Computed band gap and lattice parameter a of crystals of space group P3m1 that contain tellurium

Using LDA within GPAW, we calculated the band gap and lattice parameter a of 10 crystals of space group P3m1 that contain tellurium. The results are collected in the table. It is well established that LDA tends to underestimate band gaps relative to measurement.

| crystal | band gap (eV) | a (Å) |
|---|---|---|
| Zn3BeTe4 | 1.6 | 4.138 |
| MgZn2Te3 | 1.4 | 4.300 |
| MgCd2Te3 | 1.1 | 4.515 |
| Al4Te2SeS | 0.7 | 3.828 |
| BeCdTeSe | 0.5 | 4.019 |
| Ga4TeSe3 | 0.5 | 3.800 |
| NbVTeS3 | 0.0 | 3.291 |
| InAuTe2 | 0.0 | 4.486 |
| Cd4TeS3 | 0.0 | 4.172 |
| MgHg2Te3 | 0.0 | 4.544 |

The series MgZn2Te3 1.4 eV, MgCd2Te3 1.1 eV, MgHg2Te3 0.0 eV, which differs only in one element taken from successive periods of the same group, shows a steady decrease in band gap. The lattice parameter a and the band gap do not appear to be correlated in any systematic way for these crystals. The lattice parameter a of Zn3BeTe4 (4.138 Å) is close to that of Cd4TeS3 (4.172 Å), whereas their band gap values, 1.6 eV and 0.0 eV, are distinctly different.